### Computed mean nearest-neighbour distance and density for a set of crystals of three elements

The table lists the mean nearest-neighbour distance and density of 15 crystals of three elements, calculated with SevenNet-l3i5 in SevenNet. The values of mean atomic mass were taken from the formulas and were not part of the computed results.

| crystal | mean nearest-neighbour distance (Å) | density (g/cm³) | mean atomic mass (u) |
|---|---|---|---|
| CuPtW2 (Pmm2) | 2.68 | 17.5 | 156.58 |
| Ni7Si2Ge2 (P3m1) | 2.33 | 7.7 | 55.66 |
| ZrFeP (P-62m) | 2.48 | 6.9 | 59.35 |
| TaSi2C3 (Imm2) | 1.93 | 6.5 | 45.53 |
| LaTiO3 (R-3c) | 2.10 | 6.3 | 46.95 |
| AlMoN2 (P3m1) | 1.93 | 5.4 | 37.74 |
| Zr3SiO8 (Amm2) | 1.94 | 5.2 | 35.81 |
| Ga3SbAs2 (Cm) | 2.52 | 5.2 | 80.13 |
| MgMnGe (P4/nmm) | 2.58 | 5.1 | 50.62 |
| AlGa3Sb4 (R3m) | 2.68 | 5.1 | 90.40 |
| SiGeSn (C2/m) | 2.47 | 4.7 | 73.14 |
| HfSeO5 (Pnma) | 1.73 | 4.6 | 48.21 |
| TiSnS4 (Imma) | 2.48 | 3.6 | 49.14 |
| Mg2TeSe (R3m) | 2.66 | 3.5 | 63.80 |
| AlBP2 (P3m1) | 2.07 | 2.6 | 24.93 |

In most cases, a higher mean atomic mass was accompanied by a larger mean nearest-neighbour distance. For SiGeSn and MgMnGe, the relation was reversed: SiGeSn had the higher mean atomic mass (73.14 u, compared with 50.62 u), yet its mean nearest-neighbour distance (2.47 Å) was smaller than that of MgMnGe (2.58 Å). Although the mean atomic mass of HfSeO5 (48.21 u) was close to that of TiSnS4 (49.14 u), the mean nearest-neighbour distance differed markedly, at 1.73 Å against 2.48 Å.